Listed below are 10 crystals of space group P6_3/mmc with their mean nearest-neighbour distance and c-axis phonon-limited resistivity at 300 K. The values were calculated in the unnamed code at the PBEsol level.

| crystal | mean nearest-neighbour distance (Å) | c-axis phonon-limited resistivity at 300 K (μΩ cm) |
|---|---|---|
| Ti2InN | 2.30 | 32 |
| ScP | 2.63 | 24 |
| TiTa2AlC2 | 2.26 | 48 |
| NbPt3 | 2.75 | 52 |
| Rh3Mo | 2.67 | 17 |
| LaCuSi | 2.66 | 148 |
| Au | 2.87 | 3 |
| Ni3Sn | 2.53 | 7 |
| Ta2Al3Pt | 2.62 | 10 |
| NiCu3 | 2.49 | 3 |

No crystal in the table had a mean nearest-neighbour distance above that of Au, which was 2.87 Å, or below that of TiTa2AlC2, which was 2.26 Å. Within this table, no clear connection was found between the c-axis phonon-limited resistivity at 300 K of a crystal and its mean nearest-neighbour distance.